Computed values of formation energies for crystals that contain aluminium

For 20 crystals that contain aluminium, the formation energies given below were calculated with PBEsol, using Quantum ESPRESSO 7.5. Values of the mean atomic mass were not calculated but follow from the composition stated in the formula.

| crystal | structure | mean atomic mass (u) | formation energy (eV/atom) |
|---|---|---|---|
| LiHf2AlO6 | P4/mmm | 48.69 | -2.4168 |
| Al6C5 | C2/m | 20.18 | 0.2458 |
| Sc2AlGaN4 | C2/m | 30.33 | -1.4028 |
| Al3Cu2 | R-3m | 41.61 | -0.1024 |
| Al2In3Sb4As | R3m | 96.04 | -0.0918 |
| AlFe3N4 | R3m | 31.32 | -0.4943 |
| Al5P3N2 | Imm2 | 25.58 | -0.7364 |
| Al2CoCu | P3m1 | 44.11 | -0.0302 |
| Al3Mo2 | Fmmm | 54.57 | -0.0038 |
| Al4CoCu | P4/mmm | 38.40 | -0.2150 |
| TaNbAl2O8 | Imm2 | 37.98 | -2.9124 |
| AlB2As3 | P3m1 | 45.56 | 0.0283 |
| AlIn3Sb4 | R3m | 107.31 | -0.0731 |
| ScAl2As3 | P-6m2 | 53.95 | -0.5760 |
| HfNbAlC | P-6m2 | 77.60 | -0.6540 |
| AlIn6As2N5 | R3m | 66.84 | 0.0293 |
| Ti3Nb3Al2C4 | P3m1 | 43.69 | -0.7640 |
| AlGaPt10P2 | Pmmm | 150.68 | -0.5663 |
| Al2In3P5 | I-4m2 | 55.33 | -0.3416 |
| Al3Sb2As4P | Imm2 | 65.51 | -0.0076 |

The formation energy ranges from -2.9124 eV/atom for TaNbAl2O8 to 0.2458 eV/atom for Al6C5. The mean atomic mass does not vary in any consistent way with the formation energy among these crystals. The mean formation energy is -1.4435 eV/atom for the 3 crystals that contain niobium and -0.3973 eV/atom for the rest. ScAl2As3 and AlGaPt10P2 have nearly the same formation energy (-0.5760 eV/atom and -0.5663 eV/atom) but clearly different values of mean atomic mass (53.95 u and 150.68 u).